**A table of Debye temperature and bulk modulus for crystals of three elements**

To get a feel for how such data can be read, we start from a table of 12 crystals of three elements. Their Debye temperature and bulk modulus were calculated with PET-OMAD-S in UPET. One column needs no calculation at all: the mean atomic mass comes straight from the formula of each crystal.

| crystal | structure | mean atomic mass (u) | elastic Debye temperature (K) | bulk modulus (GPa) |
|---|---|---|---|---|
| TiMoS4 | Cmmm | 45 | 387.61 | 102.58 |
| TaNbN2 | P-3m1 | 75 | 585.34 | 304.87 |
| TaAgO3 | R-3c | 67 | 407.43 | 191.87 |
| YZr3B8 | P6/mmm | 37 | 854.16 | 210.79 |
| Mg3CuAg4 | C222 | 71 | 261.54 | 80.21 |
| WMoN2 | Amm2 | 77 | 473.99 | 341.90 |
| Ba2GeSn5 | Amm2 | 118 | 172.78 | 32.48 |
| TaNbMo2 | Heusler | 116 | 282.76 | 207.80 |
| Zn4Se3O | P-43m | 64 | 294.86 | 77.73 |
| BaHgO2 | R-3m | 92 | 165.06 | 49.73 |
| Ga3AlAs4 | P-4m2 | 67 | 320.63 | 64.39 |
| Si2Ge3Sn3 | Pmm2 | 79 | 258.45 | 55.81 |

There is a clear trend between the bulk modulus and the Debye temperature. On the whole, the crystals with a higher bulk modulus also show a higher Debye temperature. We should not expect the rule to hold for every pair. For Mg3CuAg4 and Ga3AlAs4, the bulk modulus values are 80.21 GPa and 64.39 GPa, so Mg3CuAg4 has the higher one, but the Debye temperature values are 261.54 K and 320.63 K, and the Debye temperature of Mg3CuAg4 is lower. Of all the crystals listed, WMoN2 has the highest bulk modulus (341.90 GPa) and Ba2GeSn5 the lowest (32.48 GPa). The mean bulk modulus is 234.85 GPa for the 3 crystals that contain tantalum and 112.85 GPa for the crystals that remain. YZr3B8 and TaNbMo2 are close in bulk modulus, at 210.79 GPa and 207.80 GPa, but they differ clearly in Debye temperature, which is 854.16 K for YZr3B8 and 282.76 K for TaNbMo2.